This file covers 20 crystals of three elements. Their maximum zone-centre phonon frequency without LO shift and bulk modulus are results of calculations with PBEsol in the unnamed code, not measured values.

| crystal | structure | max. phonon at Γ, no LO shift (cm⁻¹) | bulk modulus (GPa) |
|---|---|---|---|
| LuSc2F9 | Cmmm | 621.9 | 91.6 |
| Pd3RuSi8 | Pm-3m | 383.4 | 156.0 |
| NiSnSb | Pmn2_1 | 245.4 | 91.4 |
| MgPd2Pt5 | I4/mmm | 299.4 | 229.1 |
| Ir3Sn2S2 | R-3m | 440.3 | 134.9 |
| VMoN2 | Pnnm | 707.1 | 367.1 |
| NaCdP | P6_3mc | 277.4 | 32.5 |
| TaCu3S4 | I-42m | 411.1 | 92.5 |
| AlCuRu2 | Heusler | 339.2 | 229.7 |
| Mg2TaN3 | C2/m | 712.8 | 194.0 |
| ScCuTe2 | I-42d | 237.0 | 52.2 |
| NiPd3Si8 | Pm-3m | 375.2 | 146.1 |
| TaRh6Mo | P-6m2 | 252.1 | 299.7 |
| BiVO4 | Cmmm | 682.1 | 163.4 |
| Ta2AlCu | P4/mmm | 309.3 | 179.3 |
| MgTaPt2 | P4/mmm | 293.0 | 178.9 |
| Ir3Ru3W2 | P-6m2 | 249.5 | 367.9 |
| CaZnO2 | R3m | 535.2 | 99.9 |
| Sc6In2O | Fm-3m | 425.3 | 82.5 |
| CdHg4S5 | I-4m2 | 272.6 | 60.5 |

Within the present data, the maximum zone-centre phonon frequency without LO shift gives little indication of the bulk modulus. Ir3Ru3W2 shows the highest bulk modulus in the set, 367.9 GPa, while NaCdP shows the lowest, 32.5 GPa.